### Minimum direct gap, formation energy and mean nearest-neighbour distance of crystals of three elements

This table gathers calculated minimum direct gap, formation energy and mean nearest-neighbour distance for 10 crystals of three elements. The calculations were done in CP2K with PBEsol. We list the mean atomic mass for reference. It is worked out from the formula, not from the calculations.

| crystal | structure | minimum direct gap (eV) | mean atomic mass (u) | formation energy (eV/atom) | mean nearest-neighbour distance (Å) |
|---|---|---|---|---|---|
| Zr3HfO8 | C2/m | 3.6 | 48.35 | -3.514 | 2.08 |
| NaNbO2 | P6_3/mmc | 1.7 | 36.97 | -2.318 | 2.21 |
| AlAgO2 | P3m1 | 1.8 | 41.71 | -1.962 | 1.98 |
| ZrGe3O8 | Cm | 2.1 | 36.43 | -1.950 | 1.85 |
| GaInO3 | I4/mcm | 0.4 | 46.51 | -1.484 | 2.00 |
| CaSnS2 | R-3m | 1.1 | 55.73 | -1.290 | 2.86 |
| TiPtSi | half-Heusler | 1.8 | 90.34 | -1.005 | 2.53 |
| KGeI3 | cubic perovskite | 0.3 | 98.49 | -0.977 | 3.19 |
| Al4AsP3 | P-43m | 1.1 | 34.47 | -0.517 | 2.40 |
| B3AsP2 | Cmc2_1 | 1.3 | 28.22 | -0.289 | 1.97 |

The largest mean nearest-neighbour distance belongs to KGeI3 (3.19 Å). The smallest mean nearest-neighbour distance belongs to ZrGe3O8 (1.85 Å). Crystals with a larger mean nearest-neighbour distance mostly have a higher mean atomic mass as well. The tendency does not hold everywhere. Compare Al4AsP3 and AlAgO2: the mean nearest-neighbour distance is 2.40 Å for Al4AsP3 and 1.98 Å for AlAgO2, while the mean atomic mass is 34.47 u for Al4AsP3 and 41.71 u for AlAgO2, so the mean atomic mass of Al4AsP3 is lower. The tendency does not hold for NaNbO2 and GaInO3 either. The mean nearest-neighbour distance is larger for NaNbO2 (2.21 Å) than for GaInO3 (2.00 Å), but the mean atomic mass of NaNbO2 is lower, 36.97 u as opposed to 46.51 u.